Values of density, mean nearest-neighbour distance and maximum atomic spin moment were computed with PBEsol in GPAW for 7 crystals of space group I4/mcm. They are listed below.

```
crystal    density (g/cm³)  mean nearest-neighbour distance (Å)  max. spin moment of an atom (μB)
CuRh2               11.159                                2.421                              0.68
Co2Cu                8.796                                2.228                              1.69
Fe5B2P               7.425                                2.081                              1.75
MnFe4SiB2            7.134                                2.093                              1.92
SrRuO3               6.619                                2.084                              1.10
Cs3CoBr5             4.213                                2.910                              2.27
Cs3MnBr5             4.104                                2.969                              4.18
```

Crystals with a higher density mostly have a smaller maximum atomic spin moment. Fe5B2P has a higher density than SrRuO3 (7.425 g/cm³ against 6.619 g/cm³), but its maximum atomic spin moment is larger (1.75 μB against 1.10 μB). Cs3MnBr5 has the largest maximum atomic spin moment (4.18 μB) and CuRh2 the smallest (0.68 μB).